Using VASP 6.6.1 and r2SCAN+D3(BJ), the band gap and effective electron mass were calculated for 11 crystals of space group R3m. The results are tabulated below.

| crystal | band gap (eV) | electron mass (mₑ) |
|---|---|---|
| CdPbTe2 | 0.74 | 0.29 |
| Al3In2As5 | 1.32 | 0.09 |
| MoSe2 | 0.98 | 0.61 |
| Mg2PCl | 0.63 | 0.25 |
| MoTeSe | 0.81 | 0.59 |
| BiSbTe2S | 0.35 | 0.54 |
| Al4In3As3P4 | 1.24 | 0.35 |
| InSe | 0.82 | 0.12 |
| In8Se7S | 0.83 | 0.12 |
| ScSbTeSe2 | 0.89 | 0.66 |
| HgPbSe2 | 0.79 | 0.29 |

The effective electron masses and band gaps listed here do not follow each other in any evident way. The 4 crystals that contain indium have a mean effective electron mass of 0.17 mₑ, compared with 0.46 mₑ for the others.